Calculated electron mean free path at 300 K and transverse speed of sound for crystals of space group P-6m2 that contain nitrogen

Each of the 10 crystals of space group P-6m2 that contain nitrogen in the table was calculated with PBEsol in the unnamed plane-wave code, and the columns give the electron mean free path at 300 K and transverse speed of sound that came out.

| crystal | electron mean free path at 300 K (nm) | transverse speed of sound (km/s) |
|---|---|---|
| Zr3MoN4 | 1.7 | 3.8 |
| HfMo3N4 | 2.6 | 3.6 |
| HfTi2NbN4 | 4.0 | 4.3 |
| V2W3N5 | 5.2 | 4.3 |
| TaNb4C2N3 | 5.6 | 4.5 |
| Zr2HfTaN4 | 5.9 | 4.0 |
| HfTiN2 | 9.2 | 3.9 |
| ZrNb3N4 | 12.9 | 4.9 |
| TiW2CN2 | 13.4 | 4.6 |
| TaNb3N4 | 14.5 | 4.6 |

Sorted from the highest transverse speed of sound to the lowest transverse speed of sound, the list starts with ZrNb3N4 at 4.9 km/s and ends with HfMo3N4 at 3.6 km/s. A higher transverse speed of sound is usually found in the crystals with a longer electron mean free path at 300 K, although not in every case.

An example that breaks the trend is HfTiN2, which has a longer electron mean free path at 300 K than HfTi2NbN4 (9.2 nm and 4.0 nm) but a transverse speed of sound that is lower (3.9 km/s and 4.3 km/s). The mean transverse speed of sound is 4.6 km/s among the 4 crystals that contain niobium and 4.0 km/s among the rest.

Calculations of this kind do not tell us whether all of these crystals can actually be made. Some of them exist only on paper.